### Effective electron mass and mean nearest-neighbour distance across crystals that contain selenium

This brief covers 10 crystals that contain selenium. Their effective electron mass and mean nearest-neighbour distance, as listed in the table, were calculated with PBE+D3(BJ) in GPAW 26.7.0.

| crystal | electron mass (mₑ) | mean nearest-neighbour distance (Å) |
|---|---|---|
| Si2SeS3 (Cm) | 0.85 | 2.17 |
| Al3Ga5Se6S2 (P3m1) | 0.61 | 2.44 |
| W3MoSe4S4 (P3m1) | 0.57 | 2.46 |
| Ga3InSe4 (P3m1) | 0.09 | 2.52 |
| AlInTeSe (Pm) | 0.13 | 2.57 |
| WTeSe (P-3m1) | 0.46 | 2.60 |
| In4Se3S (Cm) | 0.09 | 2.61 |
| GaIn3Se4 (P3m1) | 0.08 | 2.61 |
| In4TeSe2S (Cm) | 0.08 | 2.64 |
| Bi2TeSeS (Pm) | 0.17 | 2.89 |

- As a rule, though not without exception, the crystals with a larger effective electron mass show a smaller mean nearest-neighbour distance.
- The tendency does not hold for Bi2TeSeS compared with Ga3InSe4. Although the effective electron mass of Bi2TeSeS is larger, 0.17 mₑ as opposed to 0.09 mₑ, its mean nearest-neighbour distance of 2.89 Å is larger than the 2.52 Å of Ga3InSe4.
- The largest mean nearest-neighbour distance in the table belongs to Bi2TeSeS (2.89 Å). The smallest belongs to Si2SeS3 (2.17 Å).